The table lists the band gap, lattice parameter a and density of 11 crystals of space group Pmm2 that contain antimony. All values were calculated with LDA in GPAW.

```
crystal       band gap (eV)  a (Å)  density (g/cm³)
B4SbAsP2              0.639  3.331             4.76
Al4SbAsP2             0.464  3.994             3.38
AlInSbP               0.347  4.164             4.68
Ga4SbAs2P             0.280  4.024             5.26
AlInSbAs              0.265  4.253             5.11
AlGaIn2Sb4            0.180  4.419             5.55
GaInSbP               0.000  4.155             5.37
Cu3Au3Sb2             0.000  4.037            12.56
GaBiSbP               0.000  4.053             6.90
In4SbAs2P             0.000  4.286             5.67
Ga2In2SbAs2P          0.000  4.151             5.50
```

- Crystals with a larger band gap mostly have a lower density.
- AlGaIn2Sb4 and GaInSbP break the pattern. The band gap is 0.180 eV for AlGaIn2Sb4 and 0.000 eV for GaInSbP. The density is 5.55 g/cm³ for AlGaIn2Sb4 and 5.37 g/cm³ for GaInSbP, so that of AlGaIn2Sb4 is higher.
- The lowest density belongs to Al4SbAsP2 (3.38 g/cm³). The highest belongs to Cu3Au3Sb2 (12.56 g/cm³).

Calculated with LDA, band gaps tend to be smaller than measured values. LDA usually gives volumes slightly smaller than measured. Densities therefore come out slightly too high.